# Crystals of space group Cmmm: effective hole mass, effective electron mass and minimum direct gap

The table lists the effective hole mass, effective electron mass and minimum direct gap of 6 crystals of space group Cmmm, calculated with LAK in VASP 6.6.1. Structural relaxation had been done earlier with PBE, and those structures were used as input. The mean atomic mass followed from the formula and was not part of the calculated results.

```
crystal	hole mass (mₑ)	electron mass (mₑ)	mean atomic mass (u)	minimum direct gap (eV)
La2ScAl3O9	0.9	0.98	36.51	2.9
ScNbO4	2.2	0.89	33.64	2.7
VInO4	2.0	0.98	38.29	1.0
VGaO4	1.8	0.85	30.78	0.8
Sn3PbO8	1.6	0.17	57.61	0.7
VAlO4	1.8	1.00	23.65	0.6
```

The effective hole mass showed no clear dependence on mean atomic mass across the table. At 2.2 mₑ, ScNbO4 showed the largest effective hole mass of the table. La2ScAl3O9 showed the smallest effective hole mass, at 0.9 mₑ.